The table below lists the volume per atom and net spin moment per atom outside the frozen 4f shells of 9 crystals of space group P6/mmm that contain boron, which I calculated with PBE in VASP.

```
crystal       volume per atom (Å³)  net moment per atom, without frozen 4f (μB)
HoNi4B                       12.27                                        0.000
Dy3Mn2Co9B4                  11.99                                        0.000
HoV4B                        15.01                                        0.003
Tm5V21B4                     15.25                                        0.003
Dy3Ni13B2                    12.72                                        0.085
Pr2Co7BP2                    13.35                                        0.199
Ho2Co7B3                     11.51                                        0.317
Pr2Nd3Mn19B6                 13.81                                        0.647
Nd5Co21B4                    13.11                                        0.722
```

A plot of volume per atom against net spin moment per atom outside the frozen 4f shells for these crystals would show no clear trend.